The maximum atomic spin moment and density below were calculated for 10 crystals that contain manganese with rev-vdW-DF2, using VASP.

| crystal | structure | max. spin moment of an atom (μB) | density (g/cm³) |
|---|---|---|---|
| MnTe2 | CdI2 type | 2.990 | 6.8 |
| MnSi | P2_13 | 0.966 | 6.0 |
| Mn3Ge | Pm-3n | 0.704 | 8.6 |
| Mg2Mn2Te2SeS | P4mm | 4.282 | 5.0 |
| MnBr2 | C2/m | 4.369 | 4.5 |
| MnFeP2S6 | C2 | 3.862 | 3.2 |
| MnTe2 | P6_3/mmc | 2.803 | 6.9 |
| MnBeSbCl | Cm | 3.976 | 4.5 |
| MnSb2S4 | C2/m | 4.191 | 4.5 |
| MnSnCl6 | R3 | 4.395 | 3.2 |

Averaged over the 3 crystals that contain sulfur, the density is 4.2 g/cm³. Over the remaining crystals it is 5.8 g/cm³. By and large, the crystals with the larger maximum atomic spin moment are those with the lower density. Compare Mg2Mn2Te2SeS with MnFeP2S6. With 4.282 μB, Mg2Mn2Te2SeS has the larger maximum atomic spin moment (against 3.862 μB), yet its density of 5.0 g/cm³ is higher than the 3.2 g/cm³ of MnFeP2S6. These calculations do not show whether all of these crystals can be made. Some exist only on paper.